### A survey of formation energy, elastic constant C33 and bulk modulus in crystals that contain tellurium

Listed below are 11 crystals that contain tellurium together with their formation energy, elastic constant C33 and bulk modulus, as calculated with PBE in Quantum ESPRESSO.

| crystal | formation energy (eV/atom) | C33 (GPa) | bulk modulus (GPa) |
|---|---|---|---|
| Cd6Te5Se (P31m) | -0.4715 | 63.97 | 37 |
| Y2MgTe4 (P-6m2) | -1.0176 | 74.51 | 33 |
| Zn4TeSe2S (P3m1) | -0.6271 | 110.08 | 55 |
| Cd2TeSe (P3m1) | -0.5152 | 67.11 | 40 |
| CsLiTeO4 (I-4) | -1.3949 | 32.99 | 23 |
| ZnCd2TeSe2 (P3m1) | -0.5713 | 78.01 | 45 |
| BaSrTeO (P4/mmm) | -1.7078 | 71.42 | 38 |
| BeTe (wurtzite) | -0.3595 | 133.20 | 57 |
| CaPbTe2 (P4/mmm) | -1.0284 | 93.97 | 38 |
| ZnCd2Te3 (P3m1) | -0.4370 | 67.37 | 39 |
| AlInCdTe4 (I-4) | -0.4247 | 35.73 | 23 |

The 3 crystals that contain zinc have a mean bulk modulus of 46 GPa, the others one of 36 GPa. The elastic constant C33 and the bulk modulus broadly go together: where the elastic constant C33 is higher, the bulk modulus is usually higher as well. One exception is Y2MgTe4: its elastic constant C33 of 74.51 GPa is higher than that of Cd2TeSe (67.11 GPa), but its bulk modulus, 33 GPa, is lower than the 40 GPa of Cd2TeSe.